For each of 13 bismuth-doped crystals, we calculated the substitution energy and change in volume per atom with PET-MAD-S 1.6, using UPET, and the results are collected in the table below.

```
crystal    crystal structure                      defect  substitution energy (eV)  change in volume (%)
GePbO4                  Cmmm  Bi-doped, cell of 24 atoms                      0.03                   0.4
Cu3AuSn4                P2/m  Bi-doped, cell of 32 atoms                      0.27                   0.9
In                    I4/mmm  Bi-doped, cell of 32 atoms                      0.19                   0.9
Cu3SbSe4               I-42m  Bi-doped, cell of 32 atoms                      0.10                   0.9
Li3Ag3Sn2               Pmm2  Bi-doped, cell of 32 atoms                     -0.03                   1.2
Si5Ge3                   R3m  Bi-doped, cell of 32 atoms                      1.54                   2.3
ZrHfN2                 P-3m1  Bi-doped, cell of 32 atoms                      7.07                   2.7
Ge3C                    P3m1  Bi-doped, cell of 32 atoms                      2.11                   2.8
SnPb2TeS2               P3m1  Bi-doped, cell of 24 atoms                      2.06                   2.9
SrNiCuAs2              I-4m2  Bi-doped, cell of 25 atoms                      0.91                   3.2
Si4GeC5                 P3m1  Bi-doped, cell of 40 atoms                      5.53                   3.2
TiNb2MoN4              P-6m2  Bi-doped, cell of 32 atoms                      5.84                   3.4
Mg5ZnO6                 Cmmm  Bi-doped, cell of 24 atoms                      8.27                   9.8
```

If you sort the table by change in volume per atom, you will find that a larger change in volume per atom generally means a higher substitution energy. Bi-doped SrNiCuAs2 and Bi-doped ZrHfN2 are an example that does not fit. Although the change in volume per atom of Bi-doped SrNiCuAs2 is larger (3.2 %, versus 2.7 % for Bi-doped ZrHfN2), its substitution energy is lower (0.91 eV, versus 7.07 eV). The change in volume per atom is largest for Bi-doped Mg5ZnO6 (9.8 %) and smallest for Bi-doped GePbO4 (0.4 %).

The defect energies in this report are for neutral defects, with atoms exchanged with the pure elements.